# Films with (11-20) faces: surface energy and mean nearest-neighbour distance

Here we have 15 films with (11-20) faces, and the table gives their surface energy and mean nearest-neighbour distance as we calculate them with PET-MAD-S 1.6+D3(BJ) in UPET.

```
crystal,crystal structure,film,surface energy (J/m²),mean nearest-neighbour distance (Å)
Cd3TeSeS(11-20),P3m1,6.6 Å,0.462,2.58
KZnP(11-20),P6_3/mmc,8.1 Å,0.779,2.54
CdHgTeS(11-20),R3m,8.7 Å,0.321,2.58
Al3GaSb4(11-20),R3m,6.6 Å,0.772,2.64
GaInN2(11-20),P3m1,6.7 Å,1.610,1.94
Al2InBP4(11-20),P3m1,9.4 Å,0.592,2.21
GaInSb2(11-20),R3m,9.1 Å,0.592,2.68
Sc2SeC(11-20),P3m1,5.7 Å,0.958,2.19
Ca2NCl(11-20),P-3m1,3.6 Å,0.848,2.29
Ag2IBr(11-20),R3m,6.7 Å,0.180,2.68
Al2CS(11-20),R3m,5.2 Å,1.580,1.98
Zn2TeSe(11-20),P3m1,6.2 Å,0.472,2.45
GaIn3N4(11-20),R3m,6.9 Å,1.613,2.01
AlBN2(11-20),P3m1,7.1 Å,1.357,1.59
Al2GaP3(11-20),P3m1,3.9 Å,0.914,2.29
```

The surface energy runs from 0.180 J/m² for Ag2IBr(11-20) up to 1.613 J/m² for GaIn3N4(11-20). Surface energy and mean nearest-neighbour distance tend to pull in opposite directions here: a higher surface energy usually comes with a smaller mean nearest-neighbour distance. Take Al3GaSb4(11-20) and Zn2TeSe(11-20). The surface energy of Al3GaSb4(11-20) is higher, 0.772 J/m² against 0.472 J/m², but its mean nearest-neighbour distance, 2.64 Å, is larger than that of Zn2TeSe(11-20), 2.45 Å. We get a mean surface energy of 1.357 J/m² for the 4 crystals that contain nitrogen and 0.693 J/m² for all the others.